Computed density, volume per atom and formation energy of crystals of space group Cmmm

We calculated density, volume per atom and formation energy for 12 crystals of space group Cmmm. The method was AM05 and the program was SIESTA. The results are collected in the table below.

<table>
<tr><th>crystal</th><th>density (g/cm³)</th><th>volume per atom (Å³)</th><th>formation energy (eV/atom)</th></tr>
<tr><td>Ca3ZnF8</td><td>3.66</td><td>12.8</td><td>-3.582</td></tr>
<tr><td>Ca3BeF8</td><td>3.19</td><td>12.2</td><td>-3.567</td></tr>
<tr><td>HfSiO4</td><td>7.38</td><td>10.2</td><td>-3.030</td></tr>
<tr><td>NbSO</td><td>5.12</td><td>15.2</td><td>-1.700</td></tr>
<tr><td>ZnCd3O4</td><td>7.91</td><td>12.2</td><td>-1.149</td></tr>
<tr><td>ZnCd3S4</td><td>5.83</td><td>18.9</td><td>-0.596</td></tr>
<tr><td>AlIn3Pt2</td><td>10.23</td><td>20.6</td><td>-0.493</td></tr>
<tr><td>ZnCd3Se4</td><td>6.92</td><td>21.5</td><td>-0.445</td></tr>
<tr><td>VSnS4</td><td>3.99</td><td>20.6</td><td>-0.423</td></tr>
<tr><td>TaBiSe4</td><td>6.93</td><td>28.2</td><td>-0.314</td></tr>
<tr><td>AlIn3Au2</td><td>9.64</td><td>22.0</td><td>-0.206</td></tr>
<tr><td>ZnCd3Te4</td><td>7.29</td><td>26.0</td><td>-0.177</td></tr>
</table>

- On the whole, a higher formation energy goes with a larger volume per atom in this table. A few crystals may not follow this.
- The tendency does not hold everywhere. Take HfSiO4 and Ca3ZnF8. The formation energy of HfSiO4 is -3.030 eV/atom and that of Ca3ZnF8 is -3.582 eV/atom, so HfSiO4 has the higher formation energy. Even so, the volume per atom of HfSiO4 is smaller than that of Ca3ZnF8, 10.2 Å³ compared with 12.8 Å³.
- In ZnCd3O4 -1.149 eV/atom, ZnCd3S4 -0.596 eV/atom, ZnCd3Se4 -0.445 eV/atom, ZnCd3Te4 -0.177 eV/atom, a single element is swapped for the next member of its group. With each swap the formation energy goes up.